Listed are 8 crystals that contain lead with their mean nearest-neighbour distance and density, as calculated by PET-OMat-S in UPET. The column of mean atomic mass is derived from the chemical formula alone.

| crystal | structure | mean nearest-neighbour distance (Å) | density (g/cm³) | mean atomic mass (u) |
|---|---|---|---|---|
| LuPb2 | I4/mmm | 3.32 | 11.37 | 196.5 |
| NaPb5 | P-42_1m | 3.16 | 8.44 | 176.5 |
| BaMnPb2 | I4/mmm | 3.15 | 7.45 | 151.7 |
| Pb6TeSe3S2 | P2 | 2.99 | 7.65 | 139.3 |
| Ni2CuPb | P3m1 | 2.60 | 11.33 | 97.0 |
| Li2TiPbSe4 | Pmm2 | 2.64 | 5.24 | 73.1 |
| Ga2PbO4 | Cc | 1.93 | 6.15 | 58.7 |
| Si20Ge2SnPb | P1 | 2.39 | 3.27 | 43.0 |

Of the crystals listed, LuPb2 has the highest density, at 11.37 g/cm³, and Si20Ge2SnPb the lowest, at 3.27 g/cm³. A higher mean atomic mass mostly goes with a higher density. An exception is seen for BaMnPb2 and Ni2CuPb: BaMnPb2 has the higher mean atomic mass of the two (151.7 u against 97.0 u), yet its density is lower (7.45 g/cm³ against 11.33 g/cm³). Since density equals mean atomic mass over volume per atom, the larger volume per atom of BaMnPb2 (33.82 Å³, compared with 14.22 Å³ for Ni2CuPb) makes it the less dense crystal, even though its atoms are heavier.